**Calculated maximum zone-centre phonon frequency without LO shift and density of crystals of space group P3m1**

This table summarises the maximum zone-centre phonon frequency without LO shift and density of 9 crystals of space group P3m1. Each value comes from an r2SCAN calculation run in VASP.

\begin{tabular}{lrr}
\hline
crystal & max. phonon at Γ, no LO shift (cm⁻¹) & density (g/cm³) \\
\hline
Al3P2N & 691.88 & 2.58 \\
Cd3HgTe4 & 154.28 & 6.15 \\
Ga3P2N & 588.20 & 4.58 \\
Al2GaP3 & 452.42 & 2.94 \\
GaAl3N4 & 835.08 & 4.03 \\
HgCdSe2 & 180.03 & 6.67 \\
In3P2N & 502.58 & 5.25 \\
Ga2SbAs & 252.69 & 5.41 \\
MgSnN2 & 673.85 & 5.06 \\
\hline
\end{tabular}

At 835.08 cm⁻¹, the maximum zone-centre phonon frequency without LO shift of GaAl3N4 is the highest in the set. At the other end, Cd3HgTe4 has a maximum zone-centre phonon frequency without LO shift of 154.28 cm⁻¹. The maximum zone-centre phonon frequency without LO shift and the density broadly move in opposite directions: crystals with a higher maximum zone-centre phonon frequency without LO shift mostly show a lower density. Compare MgSnN2 with Al2GaP3: the former has the higher maximum zone-centre phonon frequency without LO shift, at 673.85 cm⁻¹ against 452.42 cm⁻¹, but its density of 5.06 g/cm³ is higher than the 2.94 g/cm³ of Al2GaP3. The 5 crystals that contain nitrogen have a mean maximum zone-centre phonon frequency without LO shift of 658.32 cm⁻¹, compared with 259.86 cm⁻¹ for the rest.